For 8 crystals that contain gallium, we collect here the formation energy, elastic constant C13 and elastic constant C12 as obtained from optB88-vdW calculations carried out in CP2K.

```
crystal,formation energy (eV/atom),C13 (GPa),C12 (GPa)
YGaN2 (P-4m2),-1.01,110.12,63.5
AlGaInAs3 (P3m1),-0.36,27.80,35.6
AlGaBi2 (I-42d),-0.02,26.68,26.7
AlGaInSb3 (P3m1),-0.17,21.32,26.3
AlGaBi2 (P3m1),0.00,16.27,25.6
GaInS2 (P-6m2),-0.73,11.00,25.4
GaInSe2 (R3m),-0.53,12.91,22.1
GaInSe2 (P-6m2),-0.55,10.62,20.9
```

In terms of elastic constant C13, the table spans from GaInSe2 (P-6m2), at 10.62 GPa, up to YGaN2, at 110.12 GPa. On the whole, the elastic constant C13 is higher where the elastic constant C12 is higher, although the trend is not strict. Not every pair follows this pattern. Although GaInS2 has a higher elastic constant C12 than GaInSe2 (R3m), 25.4 GPa versus 22.1 GPa, its elastic constant C13 of 11.00 GPa is lower than that of GaInSe2 (R3m), which is 12.91 GPa. The 5 crystals that contain indium have a mean elastic constant C13 of 16.73 GPa, compared with 51.02 GPa for the rest.